Each row of the table corresponds to one of 6 films with (110) faces that contain hydrogen and gives its surface energy and band gap. The values were calculated with PBEsol using the unnamed code.

| crystal | crystal structure | film | surface energy (J/m²) | band gap (eV) |
|---|---|---|---|---|
| Cs2PtH3F3(110) | Fmm2 | 6.2 Å | 0.15 | 2.7 |
| LaH3(110) | Fm-3m | 9.7 Å | 0.91 | 0.5 |
| HC2N3(110) | Cmc2_1 | 3.9 Å | 0.43 | 2.6 |
| LaH2(110) | fluorite | 9.9 Å | 0.95 | 0.0 |
| LiH(110) | rock salt | 7.0 Å | 0.82 | 2.7 |
| Li4HN(110) | I4_1/a | 5.1 Å | 0.88 | 1.6 |

The band gaps and surface energies in the table broadly move in opposite directions, so that a crystal with a larger band gap usually has a lower surface energy. Set against HC2N3(110), LiH(110) breaks the pattern: with 2.7 eV its band gap is larger than the 2.6 eV of HC2N3(110), but with 0.82 J/m² its surface energy is higher than the 0.43 J/m² of HC2N3(110).